With PBE in the unnamed code, the distance to the site's neighbours, change in volume per atom and maximum gap near the Fermi level were calculated for 12 calcium-doped crystals, and the table collects the results.

| crystal | crystal structure | defect | mean distance to neighbours (Å) | change in volume (%) | max. gap near the Fermi level (eV) |
|---|---|---|---|---|---|
| LuScSi2O7 | C2 | Ca-doped, cell of 44 atoms | 2.357 | 2.24 | 4.5 |
| LiC | Immm | Ca-doped, −1% biaxial strain in the (001) plane, cell of 64 atoms | 2.532 | 1.82 | 3.0 |
| NaLaO2 | I4_1/amd | Ca-doped, cell of 32 atoms | 2.335 | 1.62 | 2.9 |
| BaSb2O6 | P-31m | Ca-doped, cell of 54 atoms | 2.603 | −2.15 | 2.8 |
| LuYSe2F2 | R-3m | Ca-doped, cell of 24 atoms | 2.899 | 0.79 | 1.9 |
| MgMnTe2 | P-4m2 | Ca-doped, cell of 32 atoms | 3.029 | 1.60 | 1.7 |
| KBa2AsBr2 | P-6m2 | Ca-doped, cell of 24 atoms | 3.352 | −2.14 | 1.1 |
| EuY2Se4 | I-42d | Ca-doped, cell of 28 atoms | 3.101 | 0.39 | 0.9 |
| SrZrAg2Te4 | Cmm2 | Ca-doped, cell of 32 atoms | 3.145 | −1.82 | 0.8 |
| TlBiTe2 | R-3m | Ca-doped, cell of 28 atoms | 3.304 | −0.98 | 0.6 |
| Cs3La3Si2I4 | Cc | Ca-doped, cell of 24 atoms | 3.032 | −0.14 | 0.6 |
| Sr2NiTeO6 | I4/m | Ca-doped, cell of 50 atoms | 2.663 | −0.53 | 0.5 |

Where the distance to the site's neighbours is larger, the maximum gap near the Fermi level is mostly smaller. The tendency does not hold for Ca-doped KBa2AsBr2 and Ca-doped Sr2NiTeO6: the distance to the site's neighbours of Ca-doped KBa2AsBr2 is larger (3.352 Å against 2.663 Å), but its maximum gap near the Fermi level, 1.1 eV, is larger than that of Ca-doped Sr2NiTeO6, 0.5 eV. The 4 crystals that contain oxygen have a mean maximum gap near the Fermi level of 2.7 eV, the others one of 1.3 eV. No crystal in the table exceeds the maximum gap near the Fermi level of Ca-doped LuScSi2O7 (4.5 eV), and none falls below that of Ca-doped Sr2NiTeO6 (0.5 eV).